### Crystals of space group Pnma: mean nearest-neighbour distance, band gap and density

For 9 crystals of space group Pnma, we calculated mean nearest-neighbour distance, band gap and density with LDA, using SIESTA. The results are given in the following table. Unlike the other columns, the mean atomic mass is taken from the formula and not from the calculations. The band gaps from LDA are generally somewhat smaller than measured band gaps.

| crystal | mean atomic mass (u) | mean nearest-neighbour distance (Å) | band gap (eV) | density (g/cm³) |
|---|---|---|---|---|
| ZrTe | 109.41 | 2.8519 | 0.0 | 7.733 |
| MoTeSe | 100.84 | 2.6247 | 0.0 | 7.631 |
| BiClO | 86.81 | 2.4578 | 3.0 | 7.866 |
| TiPtSi | 90.34 | 2.4493 | 0.0 | 10.485 |
| MgGeO3 | 28.99 | 1.9242 | 2.9 | 5.247 |
| LiFeAsO4 | 28.81 | 1.8212 | 0.0 | 4.545 |
| Li3VO4 | 16.97 | 1.7834 | 3.9 | 2.724 |
| LiFePO4 | 22.54 | 1.6865 | 0.0 | 3.855 |
| LiFeNO4 | 20.11 | 1.5543 | 0.0 | 3.851 |

At the upper end of the mean nearest-neighbour distance column stands ZrTe with 2.8519 Å. At the lower end stands LiFeNO4 with 1.5543 Å. There is a general tendency for the mean nearest-neighbour distance to be larger in crystals whose mean atomic mass is higher. Against this trend, TiPtSi has a higher mean atomic mass than BiClO (90.34 u versus 86.81 u), and still the mean nearest-neighbour distance of TiPtSi is smaller: 2.4493 Å against 2.4578 Å.